Computed volume per atom and density for elemental crystals

With PET-OMat-S in UPET, the volume per atom and density were calculated for 19 elemental crystals, and the table collects the results.

| crystal | structure | volume per atom (Å³) | density (g/cm³) |
|---|---|---|---|
| Ca | bcc | 41.986 | 1.6 |
| Be | P4_2/mnm | 8.012 | 1.9 |
| Be | bcc | 7.824 | 1.9 |
| Al | bcc | 17.116 | 2.6 |
| Si | fcc | 14.626 | 3.2 |
| Ti | fcc | 17.235 | 4.6 |
| Ge | P4_32_12 | 21.668 | 5.6 |
| La | bcc | 38.529 | 6.0 |
| In | I4/mmm | 27.510 | 6.9 |
| Fe | I4/mmm | 11.296 | 8.2 |
| Nb | Cccm | 18.765 | 8.2 |
| Co | I4/mmm | 11.015 | 8.9 |
| Pb | fcc | 32.501 | 10.6 |
| Pb | bcc | 31.590 | 10.9 |
| Pd | bcc | 15.396 | 11.5 |
| Th | fcc | 31.768 | 12.1 |
| Hf | bcc | 22.218 | 13.3 |
| Ta | P4_2/mnm | 18.619 | 16.1 |
| Pt | R-3m | 15.680 | 20.7 |

In this table, the volume per atom and the density show no clear connection. Density is the mean atomic mass divided by the volume per atom. With the mass in u and the volume in Å³, multiplying by 1.6605 gives g/cm³. Of the crystals listed, Ca has the largest volume per atom, at 41.986 Å³, and Be (bcc) the smallest volume per atom, at 7.824 Å³.